Calculated band gap, effective hole mass and effective electron mass for crystals that contain selenium

Below you'll find 15 crystals that contain selenium with their band gap, effective hole mass and effective electron mass. These are calculated values. The method was PBEsol, run in VASP.

```
crystal      structure  band gap (eV)  hole mass (mₑ)  electron mass (mₑ)
MgCd5SeS5         P3m1           0.94            0.39               0.128
Mg6Se5S             Cm           2.60            0.62               0.198
ZnHgSnSe2S2         C2           0.84            0.25               0.124
LiSe2C          P2_1/c           0.45            0.82               0.611
Ca3VSe4          Pm-3m           0.61            2.11               0.880
Na2AlBSe4          I-4           2.54            0.47               0.217
Cd4TeSeS2        I-42m           0.58            0.18               0.070
Zn3TeSe2         I-4m2           0.99            0.20               0.085
Mg3CdSe2S2          Cm           2.15            0.54               0.201
Mg4Zn4Se3S5        R3m           1.75            0.43               0.185
ZnCdSe4         P2_1/c           0.59            0.36               0.275
Be4Se3O          P-43m           1.44            0.46               0.372
Bi2SeS2           Pnma           0.94            1.17               0.301
NaLiAl2Se4      C222_1           2.52            0.85               0.251
MgZn3CdSe5        Imm2           1.16            0.29               0.102
```

Crystals with a larger effective electron mass mostly have a larger effective hole mass as well. It is a tendency, not a strict rule. Against this, ZnCdSe4 has a larger effective electron mass than Mg6Se5S (0.275 mₑ against 0.198 mₑ). Its effective hole mass, 0.36 mₑ, is smaller than that of Mg6Se5S, 0.62 mₑ. The largest effective electron mass belongs to Ca3VSe4, with 0.880 mₑ. The smallest belongs to Cd4TeSeS2, with 0.070 mₑ.